**Crystals that contain bismuth: calculated minimum direct gap and volume per atom**

The table below lists the minimum direct gap and volume per atom of 8 crystals that contain bismuth, calculated with r2SCAN in VASP. The mean atomic mass requires no calculation, since it is determined by the formula alone.

```
crystal             structure  mean atomic mass (u)  minimum direct gap (eV)  volume per atom (Å³)
CuBiS2                  I-42d                    84                    0.430                24.187
ScBiO3       cubic perovskite                    60                    1.398                13.260
K2Bi4S7                  C2/c                    88                    1.832                29.313
LiBiO3                    R-3                    53                    1.886                12.358
LuBi2IO4               P4/mmm                    98                    2.308                18.224
NaSn2BiO6                P4mm                    57                    2.748                13.499
LaAl2Bi5O12                Cm                    71                    3.164                15.070
NaHf2BiO6                P4mm                    68                    3.354                13.867
```

With 3.354 eV, the minimum direct gap of NaHf2BiO6 is the largest in the table. That of CuBiS2, 0.430 eV, is the smallest. No clear trend connects the volume per atom with the minimum direct gap among these crystals. ScBiO3 and NaSn2BiO6 differ little in volume per atom (13.260 Å³ and 13.499 Å³) but markedly in minimum direct gap (1.398 eV and 2.748 eV).